Below are calculated values of volume per atom and median optical transition energy for 10 crystals of three elements. All calculations used HSE06 in VASP.

```
crystal	volume per atom (Å³)	median optical transition energy (eV)
ScB3N4 (Amm2)	8.09	8.6
CaTiO3 (cubic perovskite)	11.37	8.4
CaHF (half-Heusler)	13.52	10.7
TaTlF8 (Amm2)	13.97	12.6
TlSbF8 (Amm2)	14.04	12.8
SiPb6O8 (F-43m)	20.30	6.8
MgGeP2 (I-42d)	21.95	5.4
AlCuSe2 (P6_3/mmc)	21.96	6.3
GaInS3 (Cc)	24.89	7.2
Ge3PbTe4 (R3m)	30.44	2.7
```

As a rule, the median optical transition energy is lower for the crystals whose volume per atom is larger. One exception is TlSbF8 against ScB3N4: TlSbF8 has the larger volume per atom (14.04 Å³ against 8.09 Å³), yet its median optical transition energy is higher (12.8 eV against 8.6 eV). For the 3 crystals that contain fluorine, the mean volume per atom is 13.84 Å³, compared with 19.86 Å³ for the others.